### Computed work function and density of states near the Fermi level for films that contain mercury

Let me start with what is in the table: 8 films that contain mercury and their work function and density of states near the Fermi level, each value from a SIESTA calculation with PBE.

| crystal | crystal structure | film | work function (eV) | DOS within 0.2 eV of the Fermi level (states/eV per atom) |
|---|---|---|---|---|
| Ag2Au3Hg(11-20) | – | 9 Å, Hg at the surface | 3.8 | 0.333 |
| HgRu2Si(110) | P4/mmm | 6.2 Å | 4.3 | 1.162 |
| RbHg2(100) | Imma | 5.3 Å | 1.7 | 0.394 |
| Ti2AlHg(110) | – | 8 Å, Hg at the surface | 3.1 | 1.137 |
| Zn2Hg3(101) | – | 12 Å, Zn at the surface | 3.3 | 0.244 |
| Mg2HgPbS4(110) | – | 11 Å, Pb at the surface | 3.0 | 0.064 |
| LaMgHg2(110) | Heusler | 5.3 Å | 2.7 | 0.719 |
| Mg4Hg2Sn3(111) | – | 12 Å, Hg at the surface | 3.8 | 0.142 |

Knowing the density of states near the Fermi level of one of these crystals wouldn't let us guess its work function with any confidence. Of all the crystals here, HgRu2Si(110) gives the highest density of states near the Fermi level, 1.162 states/eV per atom, and Mg2HgPbS4(110) the lowest density of states near the Fermi level, 0.064 states/eV per atom.